We calculated the maximum gap near the Fermi level and defect formation energy of 14 oxygen vacancies in crystals that contain oxygen with r2SCAN in VASP 6.6.1. The table gives the values.

```
crystal,crystal structure,defect,max. gap near the Fermi level (eV),defect formation energy (eV)
SiO2,C2,"O vacancy (site 7 of 8), cell of 23 atoms",5.58,1.50
LiBO2,P2_1/c,"O vacancy (3-fold site), cell of 31 atoms",4.17,6.30
BAsO4,I-4,"O vacancy, cell of 29 atoms",3.90,2.58
Si3SnO8,Cmmm,"O vacancy (next to 1 O, 2 Si and 1 Sn), cell of 23 atoms",3.43,4.25
ZnCdC2O6,R-3,"O vacancy, cell of 39 atoms",3.41,4.51
SiGe3O8,Immm,"O vacancy (site 2 of 3), cell of 35 atoms",3.04,5.07
LuScB2O6,R-3,"O vacancy, cell of 39 atoms",2.78,6.90
Na2MoO4,spinel,"O vacancy, cell of 27 atoms",2.71,5.34
Mg2Al3GaO8,R-3m,"O vacancy (next to 3 Al and 1 Mg), cell of 27 atoms",2.70,7.37
LuNbO4,P2/c,"O vacancy (4-fold site), cell of 23 atoms",2.31,6.07
MgSe2O5,Pbcn,"O vacancy (site 2 of 3), cell of 31 atoms",1.99,2.65
ZrTiPb2O6,Pmm2,"O vacancy (next to 2 Ti), cell of 29 atoms",1.49,5.01
K2O,antifluorite,"O vacancy, cell of 47 atoms",1.49,1.42
ZnCdO2,R3m,"O vacancy (next to 1 Cd and 3 Zn), cell of 27 atoms",1.14,3.53
```

In this table, the maximum gap near the Fermi level and the defect formation energy showed no clear relation. Averaged over the 3 crystals that contain silicon, the maximum gap near the Fermi level was 4.02 eV. For the other crystals, the mean was 2.55 eV. Each defect was neutral, and its energy was calculated for exchange of atoms with the pure elements.